**Calculated substitution energy, distance to the site's neighbours and change in volume per atom of point defects in crystals that contain silicon**

I used MACE 0.3.16 with MACE-MPA-0 to calculate the substitution energy, distance to the site's neighbours and change in volume per atom of 8 point defects in crystals that contain silicon. The table collects the results.

```
crystal,crystal structure,defect,substitution energy (eV),mean distance to neighbours (Å),change in volume (%)
SiGe5N8,R-3m,"S-doped, cell of 28 atoms",3.06,2.2565,5.795
Mg4SiGeO8,Ima2,"Ag-doped, cell of 28 atoms",6.28,2.2777,3.376
BaSi2,P4_132,"Sn-doped, cell of 24 atoms",0.02,2.6779,2.795
ZrHfSi2O8,I-4m2,"Ga-doped, cell of 36 atoms",5.06,1.8110,1.789
V6Ni16Si7,Fm-3m,"Zn-doped, cell of 29 atoms",2.34,2.2861,0.788
Co3NiSi8,Pm-3m,"Al-doped, cell of 24 atoms",-0.09,2.3949,0.781
YSi2,I4_1/amd,"Ge-doped, cell of 30 atoms",0.22,2.4019,0.695
SiC,zinc blende,"Fe-doped, cell of 54 atoms",2.83,1.9230,-0.039
```

The substitution energy of Ag-doped Mg4SiGeO8, 6.28 eV, is the highest in the table, and that of Al-doped Co3NiSi8, −0.09 eV, is the lowest. In most pairs of crystals, the one with the higher substitution energy has the smaller distance to the site's neighbours. I note Ag-doped Mg4SiGeO8 and Fe-doped SiC as one departure from the rule. The substitution energy of Ag-doped Mg4SiGeO8 (6.28 eV) is higher than that of Fe-doped SiC (2.83 eV), and still its distance to the site's neighbours, 2.2777 Å, is larger than 1.9230 Å.